The following table holds Debye temperatures of 13 crystals of space group Cmmm, as computed with PBEsol in Quantum ESPRESSO. The mean atomic mass is not a calculated result. It follows directly from the formula.

```
crystal    elastic Debye temperature (K)  mean atomic mass (u)
Sc3AlN4                           917.40                 27.23
ScAsO4                            703.34                 30.65
Si2GeSnO8                         799.16                 31.29
ZrGeO4                            647.27                 37.98
SiGeSn2O8                         658.16                 38.84
BaSrAl8                           345.16                 44.08
TiAl6W                            588.19                 49.20
YAlIn2N4                          555.66                 50.19
TiIrO4                            536.41                 50.68
Na2YSe2F                          301.24                 51.97
RuWO4                             539.64                 58.15
NbAl                              457.74                 59.94
TaW3                              346.79                183.12
```

For the Debye temperature, Sc3AlN4 leads the table with 917.40 K, and Na2YSe2F comes last with 301.24 K. The Debye temperature and the mean atomic mass tend to move in opposite directions: a higher Debye temperature usually comes with a lower mean atomic mass. RuWO4 and BaSrAl8 do not fit the tendency. With the higher Debye temperature (539.64 K against 345.16 K), RuWO4 still has the higher mean atomic mass (58.15 u against 44.08 u). Averaged over the 3 crystals that contain germanium, the Debye temperature is 701.53 K, against 529.16 K for the rest. The Debye temperature hardly separates BaSrAl8 (345.16 K) from TaW3 (346.79 K). The mean atomic mass does, with 44.08 u against 183.12 u.